We calculate the density, band gap and volume per atom of 11 crystals that contain oxygen with HSE06 in the unnamed code, and the following table reports the results. The mean atomic mass does not come from the calculations. It follows directly from the formula.

| crystal | structure | mean atomic mass (u) | density (g/cm³) | band gap (eV) | volume per atom (Å³) |
|---|---|---|---|---|---|
| Ti4C3O | Cmmm | 30 | 5.13 | 0.0 | 9.86 |
| TiO | P-62m | 32 | 5.25 | 0.0 | 10.10 |
| ZrTiZn2O6 | R3 | 37 | 5.57 | 4.9 | 10.91 |
| MgMoO4 | I4_1/a | 31 | 4.64 | 3.9 | 10.98 |
| CaCu2O3 | Pmmn | 36 | 4.81 | 0.0 | 12.37 |
| Ca2SnO4 | Pbam | 38 | 4.79 | 4.5 | 13.01 |
| La2MgHfO6 | R-3 | 58 | 7.34 | 6.3 | 13.05 |
| Ba3HfTi2O9 | P-3m1 | 55 | 6.96 | 3.7 | 13.20 |
| BaTiO3 | R-3 | 47 | 5.40 | 5.3 | 14.34 |
| BaAlGaO4 | P6_3 | 43 | 4.58 | 5.3 | 15.44 |
| La2O3 | P-3m1 | 65 | 6.63 | 5.3 | 16.33 |

On the whole, the volume per atom grows with the mean atomic mass, although the trend admits exceptions. La2MgHfO6 and BaAlGaO4 depart from the trend. With a mean atomic mass of 58 u, La2MgHfO6 exceeds BaAlGaO4 (43 u), yet the volume per atom of La2MgHfO6, 13.05 Å³, is smaller than that of BaAlGaO4, 15.44 Å³. Averaged over the 3 crystals that contain barium, the volume per atom is 14.33 Å³. For the rest of the table it is 12.08 Å³.